Below, 13 crystals that contain zinc with their band gap, density and mean nearest-neighbour distance, each value calculated at the HSE06 level in the unnamed plane-wave code.

```
crystal,structure,band gap (eV),density (g/cm³),mean nearest-neighbour distance (Å)
ZnCN2,R-3m,3.5,4.06,1.463
Mg3ZnC4N8,R-3m,3.9,2.85,1.464
Zn4S3O,P6_3mc,2.7,4.39,2.128
ZnBeSe2,R3m,3.3,4.81,2.289
ZnGeS3,R-3,1.9,3.80,2.295
ZnGa2CdCu2S6,P1,1.6,4.37,2.305
ZnSe,P6_222,1.6,5.74,2.505
ZnCdSe2,Cm,1.8,5.37,2.520
ZnHgSe2,Cm,0.9,6.72,2.524
ZnCd2Se3,I2_12_12_1,1.0,6.09,2.593
ZnCuAgSiTe4,I-4,1.0,5.65,2.595
Zn3Al,Cu3Au type,0.0,5.91,2.808
CaZnTe2,P-31m,0.0,5.25,3.018
```

Density ranges from 2.85 g/cm³ for Mg3ZnC4N8 to 6.72 g/cm³ for ZnHgSe2. Sorting by band gap roughly reverses the order by density, with a larger band gap usually meaning a lower density. ZnSe and CaZnTe2 do not fit the tendency. The band gap of ZnSe is larger (1.6 eV against 0.0 eV), while its density is higher (5.74 g/cm³ against 5.25 g/cm³). Mean density: 5.75 g/cm³ for the 5 crystals that contain selenium, 4.54 g/cm³ for the remaining ones. Whether every crystal listed can be made is not something these calculations tell you. Some are known only as calculated structures.